## Substitution energy and gap between filled and empty levels of point defects in crystals that contain fluorine

For 13 point defects in crystals that contain fluorine, the following table gives the substitution energy and gap between filled and empty levels as calculated with PBEsol in GPAW.

| crystal | crystal structure | defect | substitution energy (eV) | gap between filled and empty levels (eV) |
|---|---|---|---|---|
| BaSnF6 | R-3 | In-doped, cell of 32 atoms | 4.050 | 0.00 |
| VOF | R-3m | Pb-doped, cell of 24 atoms | 2.456 | 0.00 |
| Sr2AsF | P4/mmm | Se-doped, −3% biaxial strain in the (001) plane, cell of 32 atoms | -0.753 | 0.00 |
| CaF2 | fluorite | W-doped, cell of 24 atoms | 11.278 | 0.07 |
| BaF2 | fluorite | La-doped, cell of 24 atoms | 1.309 | 0.00 |
| PbF2 | fluorite | Ba-doped, cell of 24 atoms | -4.584 | 4.46 |
| Cs3RbF4 | Pm-3m | Ba-doped, cell of 32 atoms | 0.296 | 0.00 |
| Cd2HgF6 | P-3m1 | In-doped, cell of 36 atoms | -1.002 | 0.00 |
| Ba3CdF8 | Pm | K-doped, cell of 24 atoms | 6.094 | 0.00 |
| MgF2 | rutile | H-doped, cell of 24 atoms | 5.065 | 5.88 |
| PbBrF | P4/nmm | S-doped, cell of 24 atoms | 2.507 | 0.20 |
| CoF2 | P4_2/mnm | Fe-doped, −1.6% biaxial strain in the (001) plane, cell of 24 atoms | -0.560 | 0.00 |
| NaF | rock salt | O-doped, cell of 32 atoms | 4.640 | 0.00 |

Knowing the substitution energy of a crystal here tells you little about its gap between filled and empty levels. Looking down the substitution energy column, the largest value belongs to W-doped CaF2 (11.278 eV) and the smallest to Ba-doped PbF2 (-4.584 eV).

All defects here are neutral. Their energies refer to atoms exchanged with the pure elements.